Computed mean nearest-neighbour distance, formation energy and density of states near the Fermi level for crystals that contain niobium

The table below lists the mean nearest-neighbour distance, formation energy and density of states near the Fermi level of 10 crystals that contain niobium, calculated with PBE in SIESTA.

```
crystal             mean nearest-neighbour distance (Å)  formation energy (eV/atom)  DOS within 0.2 eV of the Fermi level (states/eV per atom)
NbNiWSi6 (I4mm)                                   2.479                      −0.307                                                       0.23
SrCaNb2O6 (P4/mmm)                                2.183                      −2.905                                                       0.24
NbO2 (I4_1/amd)                                   2.019                      −2.568                                                       0.25
TaNb2WB4 (R3m)                                    2.280                      −0.580                                                       0.27
Ta2NbCN2 (P-6m2)                                  2.236                      −1.043                                                       0.41
NbCrN2 (Pmm2)                                     2.124                      −0.967                                                       0.48
Nb4BPTe2 (P-3m1)                                  2.530                      −0.474                                                       0.57
Nb2CuRu (I4/mmm)                                  2.777                      −0.039                                                       0.80
TiNbCu2 (P-6m2)                                   2.733                       0.182                                                       1.05
Ta3Nb3Si2 (R32)                                   2.638                      −0.313                                                       1.19
```

- In most cases a crystal with a larger mean nearest-neighbour distance than another also has a higher density of states near the Fermi level.
- One pair that goes against it is NbNiWSi6 (mean nearest-neighbour distance 2.479 Å, density of states near the Fermi level 0.23 states/eV per atom) and NbCrN2 (mean nearest-neighbour distance 2.124 Å, density of states near the Fermi level 0.48 states/eV per atom). NbNiWSi6 has the larger mean nearest-neighbour distance, yet its density of states near the Fermi level is lower.
- Nb2CuRu is another exception: its mean nearest-neighbour distance is larger than that of Ta3Nb3Si2 (2.777 Å against 2.638 Å), yet its density of states near the Fermi level is lower (0.80 states/eV per atom against 1.19 states/eV per atom).
- Ta3Nb3Si2 has the highest density of states near the Fermi level, 1.19 states/eV per atom, and NbNiWSi6 the lowest, 0.23 states/eV per atom.

Not all of these crystals may be possible to make, and calculations of this kind cannot decide that. Some exist only on paper.